### Electron affinity, ionisation energy and band gap calculated for films that contain magnesium

The following table reports calculated electron affinity, ionisation energy and band gap for 8 films that contain magnesium, obtained with PBE in GPAW 26.7.0. The crystal structures used in these calculations had been relaxed beforehand with r2SCAN.

```
crystal          crystal structure    film  electron affinity (eV)  ionisation energy (eV)  band gap (eV)
KMgBi(100)                  P4/nmm  12.2 Å                    3.08                   3.523            0.4
MgPbS2(010)                   Pmmn   8.5 Å                    3.20                   4.612            1.4
Mg2PCl(11-20)                P-6m2  11.2 Å                    3.34                   4.900            1.6
MgSe(001)                rock salt  16.3 Å                    3.35                   5.259            1.9
MgHgTeSe(11-20)                R3m   4.4 Å                    3.35                   5.571            2.2
MgTe(11-20)               wurtzite  13.8 Å                    3.31                   5.890            2.6
MgCdSeS(11-20)                P3m1   4.2 Å                    3.47                   6.373            2.9
MgF2(001)                     Pa-3   7.4 Å                    2.45                   8.096            5.6
```

Within this set, the electron affinity and the band gap show no clear relation to each other. The 3 crystals that contain selenium have a mean electron affinity of 3.39 eV, compared with 3.08 eV for the remaining crystals. The electron affinity ranges from 2.45 eV for MgF2(001) to 3.47 eV for MgCdSeS(11-20).